# Crystals that contain phosphorus: effective hole mass and effective electron mass

The table lists effective hole mass and effective electron mass for 8 crystals that contain phosphorus, calculated with LDA in GPAW 26.7.0. The crystal structures used here had been relaxed beforehand with HSE06. The mean atomic mass in the table comes from the formula of each crystal rather than from the calculations.

<table>
<tr><th>crystal</th><th>hole mass (mₑ)</th><th>electron mass (mₑ)</th><th>mean atomic mass (u)</th></tr>
<tr><td>ZnAlPS (R3m)</td><td>0.346</td><td>0.19</td><td>39</td></tr>
<tr><td>Al2AsP (P2_1/m)</td><td>0.256</td><td>0.19</td><td>40</td></tr>
<tr><td>Al5Ga3As4P4 (Cm)</td><td>0.286</td><td>0.22</td><td>48</td></tr>
<tr><td>Al3GaIn6P10 (C2)</td><td>0.196</td><td>0.09</td><td>57</td></tr>
<tr><td>AlGaIn3P5 (C222_1)</td><td>0.178</td><td>0.08</td><td>60</td></tr>
<tr><td>Ga2AsP (P2_1/m)</td><td>0.141</td><td>0.18</td><td>61</td></tr>
<tr><td>AlGa3In6P10 (C2)</td><td>0.155</td><td>0.07</td><td>62</td></tr>
<tr><td>MgPbP2 (I-42d)</td><td>0.134</td><td>0.05</td><td>73</td></tr>
</table>

There is a general tendency for a higher mean atomic mass to go with a smaller effective hole mass. A departure from this pattern is seen for Al5Ga3As4P4 and Al2AsP. Their mean atomic masses are 48 u and 40 u, so Al5Ga3As4P4 has the higher mean atomic mass, but the effective hole masses are 0.286 mₑ and 0.256 mₑ, so the effective hole mass of Al5Ga3As4P4 is larger. The effective hole mass ranges from 0.134 mₑ for MgPbP2 to 0.346 mₑ for ZnAlPS.